Minimum direct gaps of selected crystals that contain sulfur

The table below lists minimum direct gaps for 13 crystals that contain sulfur, calculated with LDA in ABINIT. All calculations use structures relaxed previously with r2SCAN. The mean atomic mass is not a calculated result. It follows directly from the formula.

```
crystal            mean atomic mass (u)  minimum direct gap (eV)
MgZn3S4 (P-43m)                      44                      2.1
NaS (P6_3/mmc)                       28                      1.1
Ba5Se4S (Immm)                      103                      1.9
ScTlS2 (P6_3/mmc)                    78                      1.6
TlAgS (Pnma)                        115                      0.3
NaS (P-62m)                          28                      1.5
InTlS2 (P6_3/mmc)                    96                      1.0
ZrSO (P4/nmm)                        46                      0.7
HfSO (P2_13)                         76                      3.4
GaInAg2S4 (I-42m)                    66                      0.2
SiGeSn2Se4S4 (C2)                    65                      1.7
Mg5Se4S (Immm)                       47                      1.7
IrHS2 (R3m)                          64                      1.3
```

The minimum direct gap of HfSO is the largest in the set (3.4 eV), and that of GaInAg2S4 is the smallest (0.2 eV). Knowing the minimum direct gap of a crystal here tells you little about its mean atomic mass.